### Electron affinity, ionisation energy and minimum direct gap for a set of films with (001) faces

The table below lists the electron affinity, ionisation energy and minimum direct gap of 9 films with (001) faces. All values were calculated with r2SCAN in VASP 6.6.1.

```
crystal,crystal structure,film,electron affinity (eV),ionisation energy (eV),minimum direct gap (eV)
Li2TiF6(001),P4_2/mnm,4.5 Å,3.64,8.90,5.373
BaCl2(001),Pnma,4.7 Å,1.76,8.13,6.499
CsI3(001),Pnma,15.1 Å,4.04,6.22,2.193
GaAs(001),Pa-3,3.5 Å,3.77,5.71,2.169
TlCl(001),rock salt,19.0 Å,2.48,5.68,3.216
InI(001),Cmcm,11.7 Å,3.43,5.49,2.056
Si3Sn(001),Cmcm,"6.0 Å, H-capped",3.26,4.94,1.676
AlN(001),rock salt,18.2 Å,0.99,4.86,3.866
Si(001),Ia-3,"13.3 Å, H-capped",4.10,4.38,0.284
```

In most cases, a higher ionisation energy goes together with a larger minimum direct gap. GaAs(001) is an exception to this trend: its ionisation energy is higher than that of AlN(001) (5.71 eV against 4.86 eV), yet its minimum direct gap is smaller (2.169 eV against 3.866 eV). At the two ends of the range in ionisation energy are Li2TiF6(001), with 8.90 eV, and Si(001), with 4.38 eV.